## Exercise: minimum direct gap, electron affinity and surface energy of films with (11-20) faces that contain tellurium

Below are 17 films with (11-20) faces that contain tellurium. Their minimum direct gap, electron affinity and surface energy were computed at the PBEsol level with the unnamed code.

\begin{tabular}{lrrrrr}
\hline
crystal & crystal structure & film & minimum direct gap (eV) & electron affinity (eV) & surface energy (J/m²) \\
\hline
AlAuTe2(11-20) & P3m1 & 6.6 Å & 0.473 & 4.69 & 0.11 \\
Hg5Te2Se2S(11-20) & R3m & 4.4 Å & 1.192 & 4.01 & 0.13 \\
Hg2TeSe(11-20) & P3m1 & 6.7 Å & 1.051 & 4.28 & 0.14 \\
CdHgTeS(11-20) & R3m & 4.4 Å & 1.559 & 3.89 & 0.16 \\
ZnCdTe2(11-20) & P3m1 & 13.3 Å & 1.490 & 3.75 & 0.23 \\
HgZnTe2(11-20) & R3m & 6.7 Å & 1.090 & 3.98 & 0.24 \\
GeSnTeSe(11-20) & R3m & 4.2 Å & 0.876 & 3.91 & 0.27 \\
GeSnTe2(11-20) & R3m & 4.3 Å & 0.577 & 3.94 & 0.27 \\
TlBiTe2(11-20) & R-3m & 4.5 Å & 1.044 & 3.76 & 0.27 \\
Zn4CdTeSe4(11-20) & R3m & 8.2 Å & 1.616 & 3.88 & 0.27 \\
MgZn2Cd2Te5(11-20) & R3m & 8.9 Å & 1.739 & 3.63 & 0.28 \\
MgCd3Te4(11-20) & R3m & 9.2 Å & 1.665 & 3.77 & 0.29 \\
GaHgSbTe(11-20) & R3m & 8.9 Å & 0.885 & 4.07 & 0.31 \\
ScZn2Te3H(11-20) & P-6m2 & 5.8 Å & 0.768 & 4.52 & 0.37 \\
ZnTe(11-20) & P6\_422 & 9.2 Å & 0.595 & 4.17 & 0.40 \\
Pb3TeSeS(11-20) & P3m1 & 10.9 Å & 0.826 & 4.01 & 0.44 \\
Al2TeC(11-20) & R3m & 9.0 Å & 0.586 & 4.03 & 0.53 \\
\hline
\end{tabular}

The electron affinity and the minimum direct gap are roughly opposed here. A larger electron affinity generally comes with a smaller minimum direct gap. An example against the trend is Hg2TeSe(11-20) compared with GeSnTe2(11-20). With 4.28 eV against 3.94 eV, Hg2TeSe(11-20) has the larger electron affinity. Its minimum direct gap, however, is larger: 1.051 eV against 0.577 eV.